### Numerical results for films with (100) faces: surface energy, electron affinity and ionisation energy

Listed below are 10 films with (100) faces with their surface energy, electron affinity and ionisation energy, calculated in the unnamed plane-wave code at the r2SCAN level.

```
crystal,crystal structure,film,surface energy (J/m²),electron affinity (eV),ionisation energy (eV)
YAl4N5(100),C2/m,8.7 Å,2.604,4.9,4.9
FeAsSe(100),P2_1/c,10.7 Å,1.048,4.8,5.1
In2AgAsSe2(100),I-4m2,8.5 Å,0.445,4.7,4.7
KAg2AsO4(100),I-42m,11.8 Å,0.392,4.5,5.5
Zn4BeTe2Se3(100),Imm2,6.1 Å,0.389,3.7,5.5
Ga2In3As5(100),Imm2,4.2 Å,0.493,3.6,5.4
HfO2(100),Pca2_1,13.2 Å,1.579,2.7,7.4
Sr5TeSe4(100),I4/m,19.9 Å,0.549,2.2,4.6
SrTiO3(100),I4/mcm,5.6 Å,1.067,2.1,5.7
LaClO(100),P4/nmm,8.3 Å,0.740,1.3,6.0
```

YAl4N5(100) shows the highest surface energy in the table, 2.604 J/m². The lowest surface energy, 0.389 J/m², belongs to Zn4BeTe2Se3(100). The surface energy and the ionisation energy appear unrelated in these data.